Calculations with PBEsol, performed in SIESTA 5.4.2, provide the density and density of states near the Fermi level of the 20 crystals that contain sulfur gathered in the following table.

| crystal | density (g/cm³) | DOS within 0.2 eV of the Fermi level (states/eV per atom) |
|---|---|---|
| PtRuS4 (Cmmm) | 6.615 | 0.915 |
| CoNiS3 (R-3) | 5.056 | 0.764 |
| CoSbS3 (P4mm) | 4.930 | 0.753 |
| MoPbS4 (Cmmm) | 5.020 | 0.568 |
| NbS (I4_1md) | 6.819 | 0.555 |
| SnS (P4_2/mmc) | 4.758 | 0.513 |
| Cr2CuS4 (P2/m) | 4.467 | 0.499 |
| Ti3CoS6 (R-3) | 4.170 | 0.481 |
| InSbTe2S (Cm) | 6.191 | 0.477 |
| Hg5Te3S2 (I4/mmm) | 9.758 | 0.428 |
| MnMoS3 (P2_1/m) | 5.013 | 0.393 |
| GaInS2 (P4/mmm) | 5.115 | 0.370 |
| CdHgTeS (P4/mmm) | 8.402 | 0.273 |
| Cd3Te2S (I4/mmm) | 6.921 | 0.262 |
| TaNbS8 (P422) | 4.805 | 0.246 |
| ZrS2 (fluorite) | 4.351 | 0.225 |
| LaCuPS (P4/nmm) | 5.925 | 0.212 |
| Na2Sb2S3O3 (R3) | 3.901 | 0.152 |
| CdPbSeS (P4/mmm) | 7.338 | 0.142 |
| CdPbTeS (P4/mmm) | 7.265 | 0.139 |

Of all entries, PtRuS4 shows the highest density of states near the Fermi level and CdPbTeS the lowest. For these crystals, the density and the density of states near the Fermi level appear to vary independently of one another. With densities of 5.056 g/cm³ and 5.115 g/cm³, CoNiS3 and GaInS2 are almost alike in this respect, but their densities of states near the Fermi level, 0.764 states/eV per atom and 0.370 states/eV per atom, are clearly apart. Averaged over the 3 crystals that contain cobalt, the density of states near the Fermi level is 0.666 states/eV per atom, while the remaining crystals average 0.375 states/eV per atom.